**Crystals of space group C2/m that contain nitrogen: band gaps**

The table below gives band gaps for 11 crystals of space group C2/m that contain nitrogen, calculated with PW91 using FLEUR. The structures used here are not relaxed with the same method. They were relaxed earlier with PBE. The column with the mean atomic mass was not calculated. It is simply worked out from the chemical formula.

```
crystal     band gap (eV)  mean atomic mass (u)
Sc2Al2GaN5            1.1                  28.4
YSc2Al2N5             0.6                  30.3
YSc2AlN4              0.4                  32.7
Sc2Al2InN5            1.2                  32.9
YSc6GaN8              0.3                  33.8
ScInN2                1.4                  46.9
Zr2CN                 0.0                  52.1
TaNb3C2N2             0.0                  64.0
Nb2Mo4N3              0.0                  68.0
HfW3Mo2N6             0.0                  83.8
Hf2CN                 0.0                  95.7
```

Across the table, a higher mean atomic mass tends to go with a smaller band gap. ScInN2 and YSc2Al2N5 go against this tendency. ScInN2 has the higher mean atomic mass of the two (46.9 u against 30.3 u), yet its band gap (1.4 eV) is larger than that of YSc2Al2N5 (0.6 eV). A nearly equal mean atomic mass does not mean a similar band gap. YSc2AlN4 has 32.7 u and 0.4 eV, Sc2Al2InN5 has 32.9 u and 1.2 eV. Of the crystals in the table, 6 contain scandium. Their band gap averages 0.8 eV, while the other crystals average 0.0 eV.